# Films that contain arsenic: work function and mean nearest-neighbour distance

Here we look at 19 films that contain arsenic. Their work function and mean nearest-neighbour distance were calculated in the unnamed plane-wave code with r2SCAN, and the table below shows the results.

```
crystal              crystal structure                     film  work function (eV)  mean nearest-neighbour distance (Å)
ScPd7As2(100)                   I4/mmm                    6.0 Å                 4.4                                2.533
NiAsP(010)                      Pca2_1                   11.1 Å                 4.8                                2.248
NbSiAs(100)                          –  10 Å, As at the surface                 4.4                                2.572
Sc5As4Se(110)                     I4/m                    6.0 Å                 3.8                                2.609
FeAs2(100)                        Pnnm                   10.5 Å                 4.9                                2.309
GaNi2As(010)                    Pmn2_1                   10.9 Å                 4.4                                2.341
Ta5Nb10As6N9(10-10)                  –   7 Å, As at the surface                 4.3                                2.299
PtAs2(10-11)                     P-3m1                   15.7 Å                 4.8                                2.478
MoAs2(010)                        C2/m                    4.9 Å                 4.8                                2.555
InAs(110)                    rock salt                   16.0 Å                 4.7                                2.775
Ce2AsN(11-20)                     R-3m                    7.5 Å                 2.6                                2.432
NiAs(11-20)                  NiAs type                    9.1 Å                 5.0                                2.334
Y4ScAs5(001)                      I4/m                    8.5 Å                 3.8                                2.810
In2AgAsSe2(100)                  I-4m2                    6.4 Å                 4.7                                2.599
Ta2AsP(11-20)                    P-6m2                    5.0 Å                 4.5                                2.531
VCrAs2(010)                     Pmc2_1                   12.3 Å                 3.4                                2.366
AuSnAs(100)                         C2                   16.7 Å                 5.0                                2.550
HfTiGa2As2(100)                     C2                    8.9 Å                 4.3                                2.625
Nb4As3P(010)                        Cm                    8.5 Å                 4.5                                2.521
```

The work function and the mean nearest-neighbour distance do not appear to be related in any clear way for these crystals. As for the mean nearest-neighbour distance, the two ends of the range are marked by Y4ScAs5(001) with 2.810 Å and by NiAsP(010) with 2.248 Å.